### Band gaps for crystals that contain tellurium

We calculated the band gaps of 6 crystals that contain tellurium. The method was RPBE, and the program was GPAW. The results are in the table. A prior relaxation with LDA supplied the crystal structures. The mean atomic mass in the table followed directly from each formula. Band gaps from RPBE are usually smaller than measured ones.

```
crystal      structure  mean atomic mass (u)  band gap (eV)
Zn5CdHg2Te8         Pm                 116.3          0.795
PbTe         rock salt                 167.4          0.758
Ga2Te3              Cc                 104.4          0.667
GeBi2Te4         I-4m2                 143.0          0.000
GaAuTe2           P3m1                 130.5          0.000
GeSb2Te4         I-4m2                 118.1          0.000
```

We looked for a link between band gap and mean atomic mass. The table showed none that was clear.